### Results for crystals that contain nitrogen: degree of spin polarisation near the Fermi level and net spin moment per atom

We calculated degree of spin polarisation near the Fermi level and net spin moment per atom for 10 crystals that contain nitrogen with MS2 in VASP, and the results are collected in the table below. We did not relax the structures in this step. That had already been done with PBEsol. Mean atomic mass is listed for reference only. It comes from the formula, not from the calculations.

| crystal | structure | degree of spin polarisation (%) | mean atomic mass (u) | net moment per atom (μB) |
|---|---|---|---|---|
| Dy3AlN | Pm-3m | 85.23 | 106 | 2.9 |
| Er3AlN | Pm-3m | 78.00 | 109 | 1.7 |
| CrN | rock salt | 74.15 | 33 | 1.4 |
| Cu2NCl | P3m1 | 32.55 | 44 | 0.2 |
| Ti4TaN5 | P-6m2 | 27.83 | 44 | 0.3 |
| NbCrWN3 | Imm2 | 20.33 | 62 | 0.5 |
| ZrCrN2 | P-3m1 | 19.06 | 43 | 0.6 |
| Co2NCl | P3m1 | 14.51 | 42 | 0.8 |
| ZrCrN2 | P-6m2 | 13.61 | 43 | 0.7 |
| CrMoN3F3 | Cm | 2.31 | 31 | 0.1 |

Dy3AlN comes out on top for degree of spin polarisation near the Fermi level with 85.23 %, while CrMoN3F3 sits at the bottom with 2.31 %. Sorting by degree of spin polarisation near the Fermi level mostly sorts by mean atomic mass as well: crystals with a higher degree of spin polarisation near the Fermi level generally show a higher mean atomic mass. CrN goes against this: its degree of spin polarisation near the Fermi level is higher than that of NbCrWN3 (74.15 % against 20.33 %), yet its mean atomic mass is lower (33 u against 62 u).